For 6 point defects in crystals that contain germanium, defect formation energy and maximum atomic spin moment as calculated with LDA using VASP 6.6.1.

| crystal | crystal structure | defect | defect formation energy (eV) | max. spin moment of an atom (μB) |
|---|---|---|---|---|
| Si2Ge | P3m1 | Ge vacancy (next to 4 Ge), cell of 35 atoms | 2.23 | 0.014 |
| Si5GeN8 | I-4 | N vacancy (next to 1 Ge and 2 Si), cell of 27 atoms | 4.71 | 0.138 |
| GePbO4 | Pmn2_1 | Pb vacancy, cell of 23 atoms | 9.34 | 0.617 |
| Si3Ge3N8 | R3 | N vacancy (next to 1 Ge and 2 Si), cell of 27 atoms | 4.68 | 0.172 |
| Si9Ge3N16 | P1 | N vacancy (site 7 of 16), cell of 27 atoms | 5.03 | 0.230 |
| HfGeSn2O8 | Cmm2 | Sn vacancy (site 2 of 2), cell of 23 atoms | 12.33 | 0.564 |

On the whole, the higher the defect formation energy, the larger the maximum atomic spin moment. Against the trend, the N vacancy in Si5GeN8 has a higher defect formation energy than the N vacancy in Si3Ge3N8, 4.71 eV against 4.68 eV, while its maximum atomic spin moment of 0.138 μB is smaller than the 0.172 μB of the N vacancy in Si3Ge3N8. The energies given are for neutral defects, where atoms are exchanged with the pure elements.